Each row is one of 9 crystals of four elements. The columns give the bulk modulus and formation energy. These are calculated values (PBEsol, VASP 6.6.1).

```
crystal       structure  bulk modulus (GPa)  formation energy (eV/atom)
GeSn2Te2S          P3m1                45.1                     -0.2544
Mg6SiGeSn          Imm2                50.8                     -0.2094
GaIn3SbP3            Pm                60.6                     -0.1419
AlGa2P2N          I-4m2               105.1                     -0.3378
La2Al3Ga3Pd4     P6/mmm               115.2                     -0.8247
Ba2MgTeO6         Fm-3m               125.2                     -2.4308
Na2LiRh3O6         C2/m               128.7                     -1.2342
YSc3In2N6          Pmmm               191.7                     -1.2430
TiCo2MoSi2       Pmc2_1               231.4                     -0.7645
```

As a rule, a higher formation energy comes with a lower bulk modulus. There may be exceptions. The trend is not strict. For TiCo2MoSi2 the formation energy is -0.7645 eV/atom, for Ba2MgTeO6 it is -2.4308 eV/atom. So TiCo2MoSi2 has the higher formation energy. But the bulk modulus of TiCo2MoSi2 (231.4 GPa) is higher than that of Ba2MgTeO6 (125.2 GPa). Of all crystals in the table, GaIn3SbP3 has the highest formation energy (-0.1419 eV/atom). Ba2MgTeO6 has the lowest formation energy (-2.4308 eV/atom).